### Calculated minimum direct gaps for crystals that contain lead

Calculated values only: minimum direct gaps of 17 crystals that contain lead, obtained with VASP 6.6.1 at the MS2 level. Before these calculations, all structures had been relaxed using PBE. The column for mean atomic mass is taken from the formula of each crystal. Not all of these crystals are known to be makeable. The calculations do not tell, and some exist only on paper.

```
crystal	structure	minimum direct gap (eV)	mean atomic mass (u)
Sr2HfPbO6	Pmm2	1.39	65.7
Sn3Pb4Te7	C2/m	0.34	148.4
ZnPbSeS	Pmm2	0.60	95.9
CdPbTe2	P3m1	0.92	143.7
Pb2SeS	R-3m	0.55	131.4
Pb3SeS2	P-3m1	0.56	127.4
LuTaPb2O6	R3	1.78	86.6
SnPbO3	cubic perovskite	2.64	74.8
BaSn2PbO6	Amm2	1.78	67.8
Ba4PbO5	I4/mmm	1.14	83.7
Pb2SeS	Pmm2	0.56	131.4
ZrSnPb2O6	P4/mmm	2.45	72.0
Pb3Te2Se	P-3m1	0.75	159.3
HfPbO3	I4/m	2.47	86.7
TiPbS3	Amm2	1.28	70.2
Cd5PbTe5Se	P3m1	0.69	123.9
TiPbSe3	Amm2	0.84	98.4
```

- At 2.64 eV, the minimum direct gap of SnPbO3 is the largest in the set, while Sn3Pb4Te7 sits at the bottom with 0.34 eV.
- A larger minimum direct gap tends to come with a lower mean atomic mass in this set.
- HfPbO3 and TiPbS3 go against this: HfPbO3 has the larger minimum direct gap (2.47 eV against 1.28 eV), yet its mean atomic mass is higher, 86.7 u against 70.2 u.
- Here too the tendency breaks down. With 0.92 eV, CdPbTe2 has a larger minimum direct gap than ZnPbSeS (0.60 eV). Its mean atomic mass of 143.7 u is nonetheless higher than the 95.9 u found for ZnPbSeS.